### Computed mean nearest-neighbour distance and minimum direct gap for elemental crystals

Calculations with RPBE in GPAW provided the mean nearest-neighbour distance and minimum direct gap of the 6 elemental crystals listed here.

```
crystal	mean nearest-neighbour distance (Å)	minimum direct gap (eV)
Si (diamond)	2.38	2.55
Si (P4_32_12)	2.39	1.42
C (diamond)	1.55	5.55
C (P6_3/mmc)	1.55	4.95
Ge (P4_32_12)	2.54	0.23
Si (Cmcm)	2.37	0.67
```

The minimum direct gap and the mean nearest-neighbour distance tend to run in opposite directions: a larger minimum direct gap usually comes with a smaller mean nearest-neighbour distance. The tendency fails for Si (diamond) and Si (Cmcm). Although Si (diamond) has the larger minimum direct gap, 2.55 eV against 0.67 eV, its mean nearest-neighbour distance of 2.38 Å is larger than the 2.37 Å of Si (Cmcm). Crystals that contain silicon, 3 in this table, reach a mean minimum direct gap of 1.55 eV. The remaining crystals have a mean of 3.58 eV. Among these crystals, the minimum direct gap is largest for C (diamond), at 5.55 eV, and smallest for Ge, at 0.23 eV.